The following table covers 13 crystals that contain germanium. It shows their calculated electronic permittivity and band gap, obtained with PBE in VASP 6.6.1.

| crystal | structure | electronic relative permittivity | band gap (eV) |
|---|---|---|---|
| GeO2 | Fd-3m | 2.415 | 2.576 |
| GeSnF4 | C222_1 | 3.009 | 3.618 |
| GeC2O6 | C222 | 3.189 | 3.990 |
| TiGe2O6 | C2 | 3.201 | 3.997 |
| LuNbSiGeO8 | I-4m2 | 4.694 | 2.855 |
| HfTiGe2O8 | Immm | 5.347 | 1.422 |
| Si2GeN4 | Imma | 5.824 | 1.851 |
| ZrHfGeO6 | P3m1 | 6.138 | 2.050 |
| TiGeO4 | P-42_1m | 6.251 | 1.460 |
| TiGeO4 | I4_1md | 6.287 | 1.337 |
| Ti3GeO8 | Immm | 7.047 | 1.380 |
| Hf2GeN4 | I-42d | 7.479 | 1.724 |
| HfGeO3 | cubic perovskite | 8.175 | 1.440 |

The highest electronic permittivity in this set belongs to HfGeO3, and the lowest electronic permittivity belongs to GeO2. Their values are 8.175 and 2.415. On the whole, a larger band gap goes with a lower electronic permittivity in this table. A few crystals may not follow this.

Not every pair fits. Compare TiGe2O6 (band gap 3.997 eV, electronic permittivity 3.201) with GeO2 (band gap 2.576 eV, electronic permittivity 2.415). The band gap is larger for TiGe2O6, and yet the electronic permittivity is higher. HfTiGe2O8 has a band gap of 1.422 eV and HfGeO3 one of 1.440 eV, so the two are nearly equal in this respect. Their electronic permittivity tells a different story: 5.347 for HfTiGe2O8, 8.175 for HfGeO3. It helps to look at a subset. Among the crystals, 4 contain hafnium. Their mean electronic permittivity is 6.785, against 4.657 for the remaining ones. These results come from calculations alone. They do not show that all of the crystals can be made, and some have only ever existed on paper.